**Calculated minimum direct gaps of crystals of four elements**

For this exercise we computed the minimum direct gaps of 10 crystals of four elements with r2SCAN, using GPAW, and collected the results in the following table. All calculations start from structures that were relaxed with PBEsol in a previous step. The mean atomic mass is included for comparison. It follows from the formula rather than from any calculation.

```
crystal     structure  mean atomic mass (u)  minimum direct gap (eV)
CsGeBrCl2      P4/mmm                    71                      0.5
SrZr2PbO6        Amm2                    57                      4.2
In2AgAuS4      P222_1                    83                      0.2
BaSrZr2O6         R3m                    50                      3.9
Al2InAs2P          Cm                    58                      1.7
In2Cu2SeS3         C2                    66                      0.3
Cs2ScAgF6       Fm-3m                    53                      4.5
Rb2Ca2SbAs       P4mm                    75                      2.1
MgTiB2O6          R-3                    19                      3.4
RbK3Na4Se4      P-43m                    51                      2.5
```

As a rule, though not without exceptions, the crystals whose minimum direct gap is larger are those whose mean atomic mass is lower. Not every pair follows the trend. Compare Cs2ScAgF6 and MgTiB2O6: the minimum direct gap is 4.5 eV for Cs2ScAgF6 and 3.4 eV for MgTiB2O6, while the mean atomic mass is 53 u and 19 u, so here the mean atomic mass is higher for the crystal whose minimum direct gap is larger.